This section records the elastic constant C13, bulk modulus, minimum optical phonon frequency and effective electron mass calculated for 13 crystals of space group P3m1. All values came from LDA calculations carried out in SIESTA.

| crystal | C13 (GPa) | bulk modulus (GPa) | min. optical phonon at Γ (cm⁻¹) | electron mass (mₑ) |
|---|---|---|---|---|
| Be2PI | 7 | 48 | 68.73 | 0.7 |
| MgBeO2 | 111 | 156 | 224.30 | 0.4 |
| Li4I3Cl | 12 | 17 | 28.14 | 0.4 |
| NaLi5P2 | 13 | 40 | 118.31 | 0.3 |
| LiAlS2 | 28 | 49 | 78.24 | 0.3 |
| Mg3Te2Se | 29 | 42 | 33.50 | 0.2 |
| LiGaS2 | 26 | 48 | 75.70 | 0.2 |
| LiInS2 | 24 | 42 | 58.87 | 0.2 |
| Pb3TeSeS | 47 | 59 | 51.69 | 0.1 |
| Ga4TeSeS2 | 17 | 38 | 27.58 | 0.1 |
| Mg2Cd2TeSe3 | 36 | 50 | 27.92 | 0.1 |
| Zn2TeSe | 35 | 58 | 39.77 | 0.1 |
| Ga3InSe4 | 18 | 37 | 23.87 | 0.1 |

No crystal in the table exceeded MgBeO2 in elastic constant C13 (111 GPa), and none fell below Be2PI (7 GPa). On the whole, where the bulk modulus was higher, the elastic constant C13 was higher too. One exception was Be2PI, whose bulk modulus of 48 GPa was higher than the 37 GPa of Ga3InSe4, while its elastic constant C13, 7 GPa, was lower than that of Ga3InSe4, 18 GPa. Averaged over the 3 crystals that contain magnesium, the elastic constant C13 was 59 GPa, and over the remaining ones 23 GPa.